Density of states near the Fermi level and work function calculated for films with (110) faces

The table below lists the density of states near the Fermi level and work function of 16 films with (110) faces, all calculated with optB86b-vdW in VASP. Before these calculations, the structures were relaxed with PBE.

```
crystal         crystal structure                    film  DOS within 0.2 eV of the Fermi level (states/eV per atom)  work function (eV)
AlFe(110)               CsCl type                  10.2 Å                                                      1.051               4.696
ScCu(110)               CsCl type                   9.2 Å                                                      0.995               3.715
Mo(110)                       bcc                   8.9 Å                                                      0.980               4.813
TaNbRu2(110)               P4/mmm                   8.7 Å                                                      0.970               4.841
FeNi(110)                       –  9 Å, Fe at the surface                                                      0.969               4.785
ScRu(110)               CsCl type                  18.2 Å                                                      0.952               4.294
Mn2Fe3Ni5(110)                  –  9 Å, Mn at the surface                                                      0.908               4.562
Fe3Ni5Cu2(110)                  –  9 Å, Cu at the surface                                                      0.888               4.899
W(110)                          –  11 Å, W at the surface                                                      0.696               4.957
TiVSi4(110)                  F222                   8.1 Å                                                      0.672               4.320
WSiGe(110)                   I4mm                  11.6 Å                                                      0.638               4.548
AlRh(110)               CsCl type                   4.2 Å                                                      0.582               4.963
AlNi(110)               CsCl type                   8.2 Å                                                      0.506               4.913
Al2NiCu(110)               P4/mmm                   6.2 Å                                                      0.430               4.780
ZrC(110)                rock salt                   6.7 Å                                                      0.298               3.313
ZnRuB4(110)                  Pmm2                   9.8 Å                                                      0.253               4.474
```

In this set, the work function was largest for AlRh(110), with 4.963 eV, and smallest for ZrC(110), with 3.313 eV. The density of states near the Fermi level did not follow the work function in any clear way across these crystals. Although their work function was almost equal, at 4.785 eV for FeNi(110) and 4.780 eV for Al2NiCu(110), the density of states near the Fermi level differed clearly, with 0.969 states/eV per atom for FeNi(110) and 0.430 states/eV per atom for Al2NiCu(110).